## Computed Debye temperature, shear modulus, formation energy and longitudinal speed of sound for crystals of space group Amm2

For 8 crystals of space group Amm2, the Debye temperature, shear modulus, formation energy and longitudinal speed of sound were calculated with MACE-MPA-0, using MACE, and are collected in the table.

| crystal | elastic Debye temperature (K) | shear modulus (GPa) | formation energy (eV/atom) | longitudinal speed of sound (km/s) |
|---|---|---|---|---|
| Co5IrW2 | 461 | 148.43 | −0.12 | 5.8 |
| GePN3 | 740 | 105.18 | −0.21 | 8.9 |
| Fe3NiPdPt | 367 | 74.76 | −0.11 | 5.0 |
| TiNi5Si2B | 445 | 60.06 | −0.46 | 6.2 |
| Zn7CdO8 | 365 | 36.54 | −1.50 | 5.5 |
| SrHf2PbS6 | 244 | 26.37 | −1.41 | 3.9 |
| La2Cd3Pt3 | 156 | 18.74 | −0.63 | 2.8 |
| Ba2SiGe | 191 | 16.18 | −0.50 | 3.3 |

At the top of the range in formation energy stands Fe3NiPdPt with −0.11 eV/atom. At the bottom stands Zn7CdO8 with −1.50 eV/atom. Where the formation energy is higher, the shear modulus is usually higher too. One exception is given by Ba2SiGe and Zn7CdO8, with values of formation energy of −0.50 eV/atom and −1.50 eV/atom and values of shear modulus of 16.18 GPa and 36.54 GPa. Here the crystal with the higher formation energy, Ba2SiGe, has the lower shear modulus.